We calculate the Young's modulus and transverse speed of sound of 7 crystals of four elements with MACE-MPA-0, using MACE, and collect the values in the table below. Whether every crystal in this list can be made remains open, since calculations like these do not address it. Some are known only on paper.

```
crystal             Young's modulus (GPa)  transverse speed of sound (km/s)
ZrHf3C3N (Pmmm)                     493.4                             4.234
Li2AlGaO4 (C222_1)                  122.5                             3.884
HfV2NiSi4 (Pm)                      126.5                             2.604
HfSi4Ge3O16 (P1)                     47.8                             2.551
HfSi2SnO8 (Immm)                    323.1                             4.431
InCuSeS (Pmm2)                       55.2                             2.011
Si3Ge2Sn3C4 (Cm)                     90.3                             2.528
```

The transverse speed of sound and the Young's modulus largely go together: a higher transverse speed of sound usually comes with a higher Young's modulus. Compared with HfV2NiSi4, Li2AlGaO4 has a higher transverse speed of sound, 3.884 km/s against 2.604 km/s, but a Young's modulus that is lower, 122.5 GPa against 126.5 GPa.